## Static permittivity, Young's modulus, density and minimum direct gap for a set of crystals of space group I-42d

The table lists the static permittivity, Young's modulus, density and minimum direct gap of 8 crystals of space group I-42d, calculated with PBEsol in VASP.

```
crystal  static relative permittivity  Young's modulus (GPa)  density (g/cm³)  minimum direct gap (eV)
Ga2SiS                           15.8                  93.98             3.89                    1.368
InAlN2                           10.8                 212.67             5.55                    1.370
LiInTe2                          10.0                  27.38             4.83                    1.458
CuBS2                             9.7                 171.81             4.17                    1.634
LiGaTe2                          10.0                  32.65             4.69                    1.728
LiAlTe2                           8.4                  32.45             4.06                    2.240
Mg2TeSe                           7.7                  35.86             3.59                    2.252
Mg2GeO4                           9.7                  90.09             3.64                    3.281
```

Crystals with a higher static permittivity mostly have a smaller minimum direct gap. One exception is Mg2GeO4. Its static permittivity is higher than that of LiAlTe2, 9.7 against 8.4, but its minimum direct gap is larger, 3.281 eV against 2.240 eV. The mean static permittivity is 9.0 among the 4 crystals that contain tellurium and 11.5 among the rest.